# Calculated Fermi velocities of crystals that contain aluminium

Using SIESTA with PBE, the Fermi velocities were calculated for 11 crystals that contain aluminium, and the results are collected below. Prior to these calculations, all structures were relaxed using PBEsol. Unlike the other columns, the mean atomic mass is determined by the formula alone.

| crystal | mean Fermi velocity (×10⁵ m/s) | mean atomic mass (u) |
|---|---|---|
| Al3Cu (P4/mmm) | 11.17 | 36.12 |
| Al2CdPt (P-3m1) | 7.47 | 90.36 |
| AlCuIr (P3m1) | 5.67 | 94.25 |
| CaLiAlAu (F-43m) | 5.29 | 67.74 |
| Al2CoRu (Heusler) | 4.79 | 53.49 |
| AlNiCu2 (R-3m) | 4.17 | 53.19 |
| AlCoAg (I4mm) | 4.17 | 64.59 |
| TaAl2Co (P4/mmm) | 3.81 | 73.46 |
| TiAlNiRu (P4mm) | 3.73 | 58.65 |
| TiAl (C2/m) | 3.27 | 37.42 |
| AlCoAu (P3m1) | 3.11 | 94.30 |

The highest Fermi velocity in the table belongs to Al3Cu (11.17 ×10⁵ m/s). The lowest belongs to AlCoAu (3.11 ×10⁵ m/s). Comparing mean atomic mass with Fermi velocity across the table reveals no clear trend.